We report calculated maximum atomic spin moment and density of states near the Fermi level for 7 point defects in crystals that contain platinum. Calculations used LDA in SIESTA. Structural relaxation was performed with PBEsol before the property calculations.

| crystal | crystal structure | defect | max. spin moment of an atom (μB) | DOS within 0.4 eV of the Fermi level (states/eV per atom) |
|---|---|---|---|---|
| Fe2PdPt | Cmmm | 25% Au | 2.8 | 0.8 |
| FeCoNiPt | Pmmm | 25% Pd | 2.9 | 0.9 |
| Fe3CoNiPt | P4mm | 16.7% Al | 2.7 | 1.0 |
| MnPtSn | half-Heusler | Zn-doped, cell of 24 atoms | 3.6 | 0.6 |
| CoPtO2 | R-3m | 14.3% Cu | 0.6 | 0.5 |
| FeNi6Pt | P4/mmm | Ni vacancy (next to 8 Ni and 4 Pt), cell of 31 atoms | 2.8 | 1.2 |
| Fe6Co2Ni3Pt | Amm2 | 16.7% Ru | 2.5 | 1.2 |

Crystals that contain nickel (4 in total) show a mean density of states near the Fermi level of 1.1 states/eV per atom, compared with 0.6 states/eV per atom for the others. No clear relation between density of states near the Fermi level and maximum atomic spin moment is apparent in this set.